All values in the table are calculated results: the volume per atom and formation energy of 11 crystals of space group R3m, obtained with PBE in CP2K.

```
crystal     volume per atom (Å³)  formation energy (eV/atom)
Si3Ge3PbC                 20.712                        0.42
In4BAs2N3                 19.148                        0.41
Ga2In2Sb3N                28.958                        0.19
HgSnBi2                   40.564                        0.12
NbSiC2                    12.431                        0.11
Si9Ge5                    21.579                        0.03
CdSnSeS                   24.541                       -0.44
CaZrAu2Sn2                24.728                       -0.63
LiScTe2                   34.089                       -0.96
CaZnAsI                   31.106                       -1.00
Hf2NbN2                   13.431                       -1.42
```

We looked for a link between the formation energy and the volume per atom, but in this table there is no clear one. We split the table into the 3 crystals that contain silicon and the others. The mean volume per atom is 18.241 Å³ for the first group and 27.071 Å³ for the second. PBE usually gives volumes slightly larger than measured, so the densities come out slightly too low. These results do not tell us if all the crystals can be made in practice. Some of them have only been described on paper.